### Point defects in crystals that contain silicon compared by maximum gap near the Fermi level and outward shift of the neighbours

The table lists maximum gap near the Fermi level and outward shift of the neighbours for 12 point defects in crystals that contain silicon, calculated with r2SCAN in VASP.

```
crystal,crystal structure,defect,max. gap near the Fermi level (eV),mean outward shift of neighbours (Å)
SiGeSn2,P-4m2,"Si-on-Ge antisite, cell of 32 atoms",0.3,-0.034
HfTi2Si3C6,P31m,"Ti vacancy, cell of 35 atoms",0.4,-0.008
Si4Ge5Sn,Imm2,"Sn-on-Ge antisite (site 5 of 5), cell of 30 atoms",0.5,0.132
Si7Ge,Pm,"Ge-on-Si antisite (site 1 of 7), cell of 32 atoms",0.5,0.035
Ti5SiN8,I-4,"Ti vacancy (site 1 of 2), cell of 27 atoms",0.9,0.100
Si3Ge3N8,R-3m,"N vacancy (next to 3 Ge and 1 Si), cell of 27 atoms",1.4,0.002
ZrSiC2,R3m,"Si-on-Zr antisite, cell of 28 atoms",1.6,-0.199
TiSi2GeO8,Immm,"Si vacancy, cell of 35 atoms",1.7,0.165
SiGe4SnN8,C2/m,"Sn-on-Ge antisite (4-fold site), cell of 28 atoms",2.0,0.107
SiGeO4,P-42_1m,"O vacancy (next to 1 Ge and 2 Si), cell of 23 atoms",3.1,-0.043
Al2SiO5,Pnma,"O vacancy (next to 3 Al), cell of 31 atoms",3.8,-0.085
Si2N2O,Cmc2_1,"Si vacancy, cell of 29 atoms",4.0,0.138
```

Sorting the crystals by maximum gap near the Fermi level leaves the outward shifts of the neighbours without a clear trend. No crystal here exceeds the maximum gap near the Fermi level of the Si vacancy in Si2N2O, which is 4.0 eV, and none falls below that of the Si-on-Ge antisite in SiGeSn2, which is 0.3 eV.